Here we compare 7 films that contain boron. For each, the table gives the electron affinity, minimum direct gap and ionisation energy. These were calculated with LAK, using VASP 6.6.1. Structure relaxation was done separately, with PBEsol.

```
crystal          crystal structure                     film  electron affinity (eV)  minimum direct gap (eV)  ionisation energy (eV)
BP(110)                          –   10 Å, P at the surface                     4.9                     1.97                     5.9
BAs(110)               zinc blende                   10.1 Å                     4.6                     2.01                     5.4
B3AsP2(110)                      –  10 Å, As at the surface                     4.5                     2.19                     5.5
B2PN(11-20)                    R3m                    8.7 Å                     4.3                     1.49                     5.0
B3BiSbAs(11-20)               P3m1                    7.3 Å                     4.2                     0.88                     4.8
AlB2N3(110)                      –   8 Å, Al at the surface                     2.5                     0.33                     2.9
AlBN2(11-20)                  P3m1                    7.1 Å                     2.3                     2.84                     5.2
```

AlBN2(11-20) has the largest minimum direct gap here, 2.84 eV. AlB2N3(110) has the smallest, 0.33 eV. Crystals with a higher ionisation energy mostly have a larger minimum direct gap as well. This is a tendency, not a strict rule. Compare BP(110) with AlBN2(11-20). The ionisation energy of BP(110) is higher, 5.9 eV against 5.2 eV. But the minimum direct gap of BP(110) is smaller, 1.97 eV against 2.84 eV.